The table below lists the mean nearest-neighbour distance, effective hole mass and formation energy of 15 crystals of space group Cm, all calculated with PBE+D3(BJ) in the unnamed plane-wave code. A word of caution: calculations like these do not show that each crystal can be made, and some have never existed outside of paper.

```
crystal        mean nearest-neighbour distance (Å)  hole mass (mₑ)  formation energy (eV/atom)
Mo4TeSe4S3                                   2.488            0.98                     −0.7415
In2TeSe                                      2.715            0.20                     −0.3633
W2MoSe2S4                                    2.429            0.73                     −0.8430
AlGa2In3Se3S3                                2.490            0.28                     −0.5837
BiSb3Se5S                                    2.658            0.34                     −0.2760
GaInSe2                                      2.531            0.15                     −0.4625
In3TeSeS                                     2.645            0.22                     −0.4279
Al2GaIn3Se3S3                                2.487            0.33                     −0.6095
Nb2SeS3Br4                                   2.428            1.86                     −0.9944
Mo3TeSeS4                                    2.444            0.90                     −0.8273
Hf2Sn2Se7S                                   2.662            0.65                     −0.8822
ZrHf2TeSeS4                                  2.586            0.42                     −1.4723
Zr2HfSe2S4                                   2.571            0.37                     −1.5663
AlInSe2                                      2.566            0.34                     −0.5270
Ga3Te2Se                                     2.521            0.35                     −0.3814
```

Looking at effective hole mass alone, Nb2SeS3Br4 leads with 1.86 mₑ, and GaInSe2 trails with 0.15 mₑ. As a rule, the formation energy falls as the effective hole mass rises in this table. Not every pair fits. With an effective hole mass of 0.98 mₑ, Mo4TeSe4S3 is ahead of Zr2HfSe2S4 at 0.37 mₑ, but its formation energy of −0.7415 eV/atom is higher than the −1.5663 eV/atom of Zr2HfSe2S4. Split the table in two. The 6 crystals that contain indium average 0.25 mₑ in effective hole mass, the remainder 0.73 mₑ.